## Table of maximum atomic orbital moment and maximum atomic spin moment for point defects in crystals that contain magnesium

The maximum atomic orbital moment and maximum atomic spin moment in the following table are calculated values. They were obtained with PBEsol+SOC in VASP for 9 point defects in crystals that contain magnesium. Note the two steps: the structures were relaxed with HSE06, and the properties were calculated afterwards with a different method.

| crystal | crystal structure | defect | max. orbital moment of an atom (μB) | max. spin moment of an atom (μB) |
|---|---|---|---|---|
| MgO | rock salt | V-doped, cell of 54 atoms | 0.030 | 2.5 |
| MgF2 | rutile | 12.5% O | 0.008 | 0.7 |
| La2MgHfO6 | P2_1/c | 8.33% N | 0.010 | 0.5 |
| Mg2ZnSe2S | Cmc2_1 | Cu-doped, cell of 48 atoms | 0.014 | 0.3 |
| MgO2 | Pa-3 | Bi-doped, cell of 48 atoms | 0.000 | 0.4 |
| Mg2CdSeS2 | Cmc2_1 | Sb-doped, cell of 36 atoms | 0.037 | 0.3 |
| MgSe | zinc blende | Mn-doped, cell of 54 atoms | 0.012 | 4.3 |
| MgAl2O4 | Cmcm | Ni-doped, cell of 70 atoms | 0.034 | 0.7 |
| MgWO4 | P2/c | P-doped, cell of 24 atoms | 0.072 | 0.5 |

If you sort the crystals by maximum atomic orbital moment, the maximum atomic spin moment column shows no clear pattern.